The density of states near the Fermi level, lattice parameter a and density of 7 crystals of space group P-3m1 that contain nickel, calculated at the LDA level with CP2K 2026.2, are listed in the table.

```
crystal   DOS within 0.2 eV of the Fermi level (states/eV per atom)  a (Å)  density (g/cm³)
Al3Ni2                                                         0.25   3.95              5.1
Co2NiGe6                                                       0.30   3.94              7.9
Ga3Ni2                                                         0.27   3.97              8.2
ZnNiSn2                                                        0.37   4.13              8.3
NiCuSb2                                                        0.38   4.03              8.6
FeNiTe2                                                        0.98   3.89              9.0
In3Ni2                                                         0.32   4.32              9.1
```

A broad positive correlation between density of states near the Fermi level and density is observed, with a higher density of states near the Fermi level mostly going together with a higher density. One counterexample is found in NiCuSb2, whose density of states near the Fermi level is higher than that of In3Ni2 (0.38 states/eV per atom against 0.32 states/eV per atom) while its density is lower (8.6 g/cm³ against 9.1 g/cm³). In the series Al3Ni2 0.25 states/eV per atom, Ga3Ni2 0.27 states/eV per atom, In3Ni2 0.32 states/eV per atom, where a single element is replaced by the next member down its group, the density of states near the Fermi level increases at every step. The densities of states near the Fermi level range from 0.25 states/eV per atom for Al3Ni2 to 0.98 states/eV per atom for FeNiTe2.